**Birefringence and static permittivity of crystals of space group R32 that contain oxygen**

This entry records birefringence and static permittivity for 16 crystals of space group R32 that contain oxygen. None of the values are measured: each comes from a PBEsol calculation in VASP.

| crystal | birefringence, extraordinary less ordinary index | static relative permittivity |
|---|---|---|
| ZrCdO3 | -0.0649 | 21.59 |
| YScO3 | -0.0690 | 18.81 |
| ScGaO3 | -0.0747 | 18.62 |
| ZnSiO3 | -0.0519 | 17.26 |
| ScInO3 | -0.0830 | 16.37 |
| LuYO3 | -0.0617 | 15.38 |
| MgHfO3 | 0.0399 | 15.03 |
| YInO3 | -0.0710 | 14.57 |
| AlInO3 | -0.0768 | 13.08 |
| AlGaO3 | -0.0258 | 12.69 |
| MgGeO3 | 0.0358 | 11.38 |
| MgSnO3 | 0.0138 | 10.59 |
| BaAl2B2O7 | -0.0871 | 6.01 |
| KBe2BO3F2 | -0.0916 | 5.74 |
| RbBe2BO3F2 | -0.0811 | 5.22 |
| SiO2 | 0.0185 | 3.57 |

The birefringence is highest for MgHfO3 (0.0399) and lowest for KBe2BO3F2 (-0.0916). Birefringence and static permittivity do not appear to be connected in any clear way across these crystals. Averaged over the 3 crystals that contain magnesium, the birefringence is 0.0298. For the remainder the average is -0.0631.